**Calculated ionisation energy, electron affinity and band gap of sheets that contain tellurium**

The table lists the ionisation energy, electron affinity and band gap of 8 sheets that contain tellurium, calculated with vdW-DF-cx in SIESTA. Structure relaxation was done earlier, with PBE+D3(BJ).

| crystal | form | ionisation energy (eV) | electron affinity (eV) | band gap (eV) |
|---|---|---|---|---|
| Ga2TeSe | 2 layers | 4.97 | 3.868 | 1.10 |
| BiSbTeSe2 | single layer | 5.74 | 4.770 | 0.97 |
| MoTeS | 2 layers | 5.84 | 5.003 | 0.83 |
| Bi2Te2Se | parallel, Te over Bi | 5.21 | 4.528 | 0.68 |
| MnBi2Te4 | parallel, Te over a deeper Te | 4.52 | 3.928 | 0.59 |
| Bi2Te3 | 3 layers | 4.91 | 4.396 | 0.51 |
| Sc2Te3 | single layer | 5.23 | 4.763 | 0.47 |
| Sb2Te3 | 3 layers | 4.61 | 4.300 | 0.31 |

The largest electron affinity in the table belongs to MoTeS (5.003 eV), the smallest to Ga2TeSe (3.868 eV). Sorting by ionisation energy roughly sorts by electron affinity too: a higher ionisation energy mostly goes with a larger electron affinity. Ga2TeSe and Sb2Te3 break the pattern. Ga2TeSe has the higher ionisation energy, 4.97 eV to 4.61 eV, but its electron affinity is smaller, 3.868 eV to 4.300 eV.